## Calculated surface energy and mean nearest-neighbour distance of films that contain carbon

For this entry we calculated the surface energy and mean nearest-neighbour distance of 11 films that contain carbon, using PET-MAD-S 1.6 as implemented in UPET 0.3.1.

```
crystal,crystal structure,film,surface energy (J/m²),mean nearest-neighbour distance (Å)
HfC(110),rock salt,8.1 Å,3.815,2.24
Ta6C2N(11-20),P312,5.4 Å,3.658,2.10
TiTaAlC(11-20),P6_3mc,6.1 Å,2.809,2.23
Ti2GaC(11-20),P6_3/mmc,4.6 Å,2.543,2.21
Zr2TaSiC4(11-20),P3m1,5.1 Å,1.865,2.00
Hf3C2N(100),C2/m,20.5 Å,1.662,2.26
Ta5VC6(100),C2/m,19.8 Å,1.285,2.14
Si2GeC(110),Pmc2_1,6.0 Å,1.066,1.96
SiGe2C(11-20),P3m1,5.2 Å,0.883,2.08
ZrInCN(110),P4/mmm,4.6 Å,0.847,2.16
GePb4C3(11-20),P3m1,9.8 Å,0.659,2.31
```

We see no clear connection between the mean nearest-neighbour distance and the surface energy in these crystals. Of all the entries, GePb4C3(11-20) has the largest mean nearest-neighbour distance, at 2.31 Å, and Si2GeC(110) has the smallest, at 1.96 Å.